Computed formation energy, maximum zone-centre phonon frequency without LO shift, mean nearest-neighbour distance and minimum optical phonon frequency, crystals of space group Cm that contain tellurium

Here we list 11 crystals of space group Cm that contain tellurium together with their formation energy, maximum zone-centre phonon frequency without LO shift, mean nearest-neighbour distance and minimum optical phonon frequency. The values are results of PET-OMat-S calculations that we run in UPET 0.3.1.

| crystal | formation energy (eV/atom) | max. phonon at Γ, no LO shift (cm⁻¹) | mean nearest-neighbour distance (Å) | min. optical phonon at Γ (cm⁻¹) |
|---|---|---|---|---|
| Al4TeSe2S | -0.4141 | 433.1 | 2.540 | -118 |
| Hf4Te3S5 | -1.2748 | 307.4 | 2.631 | 48 |
| Sc2Ge2Te3S2 | -0.7872 | 264.5 | 2.653 | -119 |
| Ga3SbTe5Se | -0.1999 | 206.9 | 2.694 | -33 |
| Zn3CdHgTe5 | -0.4016 | 171.4 | 2.717 | 27 |
| Ga2Ge2Te5 | -0.1031 | 184.0 | 2.730 | -73 |
| Ge5SnTe4Se2 | -0.1688 | 175.6 | 2.759 | 35 |
| Ge2Sb2Te4Se | -0.0960 | 162.3 | 2.795 | -103 |
| Ge2SnTe2Se | -0.1921 | 156.2 | 2.803 | 50 |
| Ge2Bi2Te5 | -0.1142 | 167.0 | 2.861 | -71 |
| Sn7Te3Se3S | -0.3579 | 176.7 | 2.898 | -84 |

For formation energy, the values run between -1.2748 eV/atom for Hf4Te3S5 and -0.0960 eV/atom for Ge2Sb2Te4Se. In most cases, a higher maximum zone-centre phonon frequency without LO shift goes together with a lower formation energy. One departure is seen for Ga2Ge2Te5, whose maximum zone-centre phonon frequency without LO shift of 184.0 cm⁻¹ is higher than the 171.4 cm⁻¹ of Zn3CdHgTe5, while its formation energy of -0.1031 eV/atom is higher than the -0.4016 eV/atom of Zn3CdHgTe5. A further case is Ge2Bi2Te5, which has a higher maximum zone-centre phonon frequency without LO shift than Ge2SnTe2Se (167.0 cm⁻¹ and 156.2 cm⁻¹) but a formation energy that is higher than the one for Ge2SnTe2Se (-0.1142 eV/atom versus -0.1921 eV/atom). For the 4 crystals that contain sulfur, the mean formation energy is -0.7085 eV/atom. For all others it is -0.1822 eV/atom.

Imaginary phonon frequencies appear as negative values below. A structure with such a value is not stable in the form we computed.